Calculated lattice parameter a and density for crystals with the antifluorite structure

This table covers 6 crystals with the antifluorite structure. Its columns give the lattice parameter a and density. The numbers come from PET-MAD-S 1.6 calculations run in UPET. The mean atomic mass was not computed by the program. It is simply worked out from the formula.

```
crystal	a (Å)	mean atomic mass (u)	density (g/cm³)
Li2O	4.572	10	2.076
K2O	6.365	31	2.426
Na2O	5.489	21	2.489
K2Te	8.154	69	2.522
Rb2O	6.759	62	4.021
Ag2Te	6.712	114	7.541
```

Let us start with the lattice parameter a. K2Te has the largest lattice parameter a in the table, at 8.154 Å. Li2O has the smallest, at 4.572 Å. A pattern appears when we sort by mean atomic mass. As the mean atomic mass becomes higher, the lattice parameter a mostly becomes larger. Some crystals may break the pattern.

Be careful with this trend. For Ag2Te, the mean atomic mass is 114 u and the lattice parameter a is 6.712 Å. For K2Te, the mean atomic mass is 69 u and the lattice parameter a is 8.154 Å. Here the higher mean atomic mass comes with a lattice parameter a that is smaller. Follow the lattice parameter a along Li2O 4.572 Å, Na2O 5.489 Å, K2O 6.365 Å, Rb2O 6.759 Å. It increases each time the changing element moves one row down its group.